## Calculated minimum direct gaps of crystals of four elements

For this entry we calculated the minimum direct gaps of 6 crystals of four elements, using PBE+D2 as implemented in ABINIT 10.8.3. The atomic positions and cell shapes used here were obtained earlier with PBE. The mean atomic mass column is taken from the formula, not from any of the runs.

| crystal | structure | minimum direct gap (eV) | mean atomic mass (u) |
|---|---|---|---|
| Mg2ZnCdO4 | R3m | 1.411 | 36.3 |
| MgZrAl2O6 | R32 | 3.739 | 26.5 |
| MgAl2SiO6 | P-6m2 | 1.411 | 20.2 |
| MgSc2SiO6 | P-6m2 | 2.116 | 23.8 |
| LiAlSi2N4 | I-4 | 3.658 | 18.3 |
| AlAgSi2N4 | I-4 | 2.542 | 30.9 |

Do not look for a trend between the mean atomic mass and the minimum direct gap here, because the table does not show one.